**Computed density, density of states near the Fermi level, formation energy and volume per atom of selected crystals that contain hafnium**

We report calculated density, density of states near the Fermi level, formation energy and volume per atom for 14 crystals that contain hafnium. Calculations used PBE in Quantum ESPRESSO 7.5.

```
crystal	structure	density (g/cm³)	DOS within 0.2 eV of the Fermi level (states/eV per atom)	formation energy (eV/atom)	volume per atom (Å³)
HfNb3	P4/mmm	9.88	1.5	0.036	19.20
Hf4Si3Ge	P2/m	9.99	0.5	-0.452	18.09
HfPtSi2	Pmn2_1	11.36	0.3	-0.613	15.70
HfC	P6_3/mmc	10.62	0.1	-0.726	14.90
Hf3MoN2	Amm2	12.46	0.5	-1.004	14.64
ZrHfNi6	P-6m2	9.88	0.3	-0.492	13.07
Zr2HfN3	I4/mmm	9.30	0.3	-1.755	11.99
Hf2NbMoC4	R3m	10.59	0.3	-0.637	11.64
Hf2Nb2MoC5	R-3m	10.03	0.3	-0.626	11.57
HfMoCN	R3m	11.15	0.4	-0.756	11.19
HfTi2C3	I4/mmm	7.76	0.1	-0.879	11.07
HfWN2	P-3m1	14.70	0.2	-0.748	11.02
Hf2Ti3C2N3	Imm2	8.70	0.3	-1.407	10.81
HfTi3N4	C2/m	7.70	0.4	-1.725	10.19
```

A higher formation energy is mostly accompanied by a larger volume per atom. Compared with Zr2HfN3, HfWN2 has a higher formation energy (-0.748 eV/atom against -1.755 eV/atom), while its volume per atom is smaller (11.02 Å³ against 11.99 Å³). Among the listed crystals, formation energy is highest for HfNb3 (0.036 eV/atom) and lowest for Zr2HfN3 (-1.755 eV/atom). Averaged over the 6 crystals that contain nitrogen, the formation energy is -1.232 eV/atom. The other crystals average -0.549 eV/atom. Calculations of this type do not determine synthesisability. Several of the crystals considered may exist only on paper.